**Density of states near the Fermi level, density and volume per atom in crystals of space group I4/mcm**

This table gives calculated values of the density of states near the Fermi level, density and volume per atom for 13 crystals of space group I4/mcm. The calculations were carried out with PBEsol in GPAW 26.7.0.

| crystal | DOS within 0.2 eV of the Fermi level (states/eV per atom) | density (g/cm³) | volume per atom (Å³) |
|---|---|---|---|
| W2B | 0.6 | 17.27 | 12.13 |
| AgAu2 | 0.3 | 15.39 | 18.05 |
| W2Si | 0.6 | 15.28 | 14.33 |
| Hf2Ge | 0.4 | 12.61 | 18.86 |
| CuRh2 | 1.5 | 11.16 | 13.36 |
| Pd2B | 0.4 | 10.71 | 11.56 |
| Mo2B | 0.7 | 9.41 | 11.92 |
| Co2Pd | 1.2 | 9.39 | 13.23 |
| In2Ag | 0.4 | 8.65 | 21.59 |
| CoGe2 | 0.4 | 8.32 | 13.58 |
| MnGe2 | 0.6 | 7.84 | 14.13 |
| Zr2Ni | 1.0 | 7.56 | 17.65 |
| NiSi2 | 0.3 | 5.19 | 12.25 |

The density of states near the Fermi level does not follow the density in any evident way here. Although Mo2B and Co2Pd are almost equal in density, at 9.41 g/cm³ and 9.39 g/cm³, their density of states near the Fermi level differs markedly: 0.7 states/eV per atom against 1.2 states/eV per atom. The values of density span the interval between NiSi2, at 5.19 g/cm³, and W2B, at 17.27 g/cm³.